I ran PBEsol calculations in VASP for 9 point defects in crystals that contain antimony, and the table collects the resulting maximum gap near the Fermi level, defect formation energy and outward shift of the neighbours.

```
crystal      crystal structure                                                     defect  max. gap near the Fermi level (eV)  defect formation energy (eV)  mean outward shift of neighbours (Å)
GaB2Sb2As                 Imm2                         Ga-on-B antisite, cell of 30 atoms                                0.40                         -0.36                                 0.245
Al4GaSb2As3               Imm2       Al vacancy (next to 2 As and 2 Sb), cell of 29 atoms                                0.27                          2.65                                -0.328
Li7SbO6                     R3                 Li vacancy (site 3 of 3), cell of 27 atoms                                3.64                          3.94                                 0.139
Al5SbAs4                 I-4m2                 Al vacancy (site 2 of 3), cell of 29 atoms                                0.90                          3.90                                -0.180
BSb                zinc blende                               Sb vacancy, cell of 31 atoms                                0.30                          6.25                                 0.131
B2SbAs                     R3m        B vacancy (next to 3 As and 1 Sb), cell of 27 atoms                                0.59                          1.48                                -0.026
Al3InSb4                  Amm2                        Al-on-In antisite, cell of 32 atoms                                0.90                         -0.15                                -0.114
Al2SbP                     R3m  P-on-Al antisite (next to 1 P and 3 Sb), cell of 28 atoms                                0.27                          1.65                                 0.048
InSb3Te3Se3                  –   Te-on-Se antisite (site 1 of 3), sheet, cell of 20 atoms                                0.43                          0.35                                 0.032
```

The highest defect formation energy in the table belongs to the Sb vacancy in BSb (6.25 eV), and the lowest to the Ga-on-B antisite in GaB2Sb2As (-0.36 eV). In this table there is no clear relation between the outward shift of the neighbours and the defect formation energy.

All defects here are neutral. Their energies refer to atoms exchanged with the pure elements.